Calculated values of work function and mean nearest-neighbour distance for films with (010) faces

We calculate the work function and mean nearest-neighbour distance of 12 films with (010) faces with PBEsol in the unnamed code, and the table below gives the results.

\begin{tabular}{lrrrr}
\hline
crystal & crystal structure & film & work function (eV) & mean nearest-neighbour distance (Å) \\
\hline
ZrTiNbN3(010) & Imm2 & 4.4 Å & 2.717 & 2.1365 \\
Cu2SnTe3(010) & Imm2 & 6.4 Å & 4.682 & 2.5388 \\
HfPtSi2(010) & Pmn2\_1 & 22.8 Å & 3.808 & 2.5365 \\
Ni2SiGe(010) & Pmc2\_1 & 11.2 Å & 4.483 & 2.2789 \\
GaNiPdAs(010) & Pmn2\_1 & 16.9 Å & 4.902 & 2.3952 \\
TaWSi4(010) & – & 8 Å, Si at the surface & 4.295 & 2.5342 \\
Ag2Te(010) & P2\_1/c & 8.8 Å & 4.718 & 2.7238 \\
FeCoNi(010) & Imm2 & 5.3 Å & 4.793 & 2.4333 \\
Ba6NO3F2(010) & C2/m & 5.9 Å & 1.975 & 2.5610 \\
CsCrCl3(010) & C2/m & 14.2 Å & 3.618 & 2.5827 \\
VCoCu(010) & Imm2 & 14.0 Å & 4.582 & 2.4394 \\
ZrHf2TiN4(010) & C2/m & 6.3 Å & 3.258 & 2.0797 \\
\hline
\end{tabular}

ZrHf2TiN4(010) gives the smallest mean nearest-neighbour distance we find in this table, 2.0797 Å, while Ag2Te(010) gives the largest mean nearest-neighbour distance, 2.7238 Å. For these crystals, the work function tells us little about the mean nearest-neighbour distance: the two show no clear relation.